Density of states near the Fermi level, formation energy and volume per atom in crystals of two elements

This table covers 8 crystals of two elements. Its columns hold the density of states near the Fermi level, formation energy and volume per atom, which we obtain from PBEsol calculations in VASP. The column of mean atomic mass needs no calculation. We read it off the formula.

| crystal | DOS within 0.2 eV of the Fermi level (states/eV per atom) | formation energy (eV/atom) | volume per atom (Å³) | mean atomic mass (u) |
|---|---|---|---|---|
| Ti3Nb (I4/mmm) | 1.6 | 0.08 | 16.77 | 59 |
| MnAg3 (Cmmm) | 0.5 | 0.22 | 16.16 | 95 |
| W2Mo5 (C2/m) | 0.6 | 0.00 | 15.46 | 121 |
| NbPt3 (Cu3Au type) | 1.3 | -0.54 | 15.40 | 170 |
| AlRe3 (Cmcm) | 0.7 | 0.03 | 14.60 | 146 |
| PtRu2 (R32) | 1.1 | 0.06 | 13.86 | 132 |
| Al3Cu2 (Immm) | 0.4 | -0.10 | 13.82 | 42 |
| Rh3Si2 (P-3m1) | 0.2 | -0.86 | 13.67 | 73 |

The formation energy ranges from -0.86 eV/atom for Rh3Si2 to 0.22 eV/atom for MnAg3. On the whole, the crystals with the higher formation energy also have the larger volume per atom. The tendency fails for PtRu2 against W2Mo5: the formation energy of PtRu2 is higher (0.06 eV/atom versus 0.00 eV/atom), and still its volume per atom is smaller (13.86 Å³ versus 15.46 Å³).